### Formation energy and maximum zone-centre phonon frequency without LO shift of crystals that contain cadmium

The table lists 18 crystals that contain cadmium. For each one it gives the formation energy and maximum zone-centre phonon frequency without LO shift. All values were calculated with PET-MAD-S 1.6 in UPET.

| crystal | structure | formation energy (eV/atom) | max. phonon at Γ, no LO shift (cm⁻¹) |
|---|---|---|---|
| CdPbTe2 | R-3m | -0.4693 | 113.3 |
| Cd2SnTe3 | I4/mmm | -0.3714 | 119.2 |
| CdSnPbTe3 | P3m1 | -0.4053 | 125.7 |
| Cd3SnTe2Se2 | Pmmm | -0.4609 | 133.2 |
| Cd2TeSe | R-3m | -0.5193 | 141.3 |
| BaLaCd10 | Pmmm | -0.2365 | 149.3 |
| CdPbSe2 | P3m1 | -0.5840 | 172.5 |
| K2Ga3Cd3 | R3m | 0.1014 | 188.7 |
| Al3Ga3Cd2 | P-4m2 | 0.1391 | 219.2 |
| CdCuAg | Imma | 0.0618 | 271.6 |
| Mg2Cd4Te5Se | Pmm2 | -0.7779 | 288.1 |
| CdHgS2 | R3m | -0.5259 | 289.1 |
| Cd4Pb4SeS7 | Cm | -0.6526 | 290.5 |
| LiCdAg2 | Heusler | -0.1576 | 295.2 |
| BaCdF4 | P4/mmm | -3.2896 | 367.5 |
| Mg5Cd3S8 | P222 | -1.3601 | 386.0 |
| CdSiB4 | Pmmm | 0.5904 | 845.2 |
| CdGeN2 | R3m | 0.1993 | 847.4 |

The maximum zone-centre phonon frequency without LO shift is highest for CdGeN2 (847.4 cm⁻¹) and lowest for CdPbTe2 (113.3 cm⁻¹). We find no clear link between maximum zone-centre phonon frequency without LO shift and formation energy in this data. Split the table into two groups. The 6 crystals that contain tellurium have a mean maximum zone-centre phonon frequency without LO shift of 153.5 cm⁻¹. The rest have a mean of 360.2 cm⁻¹.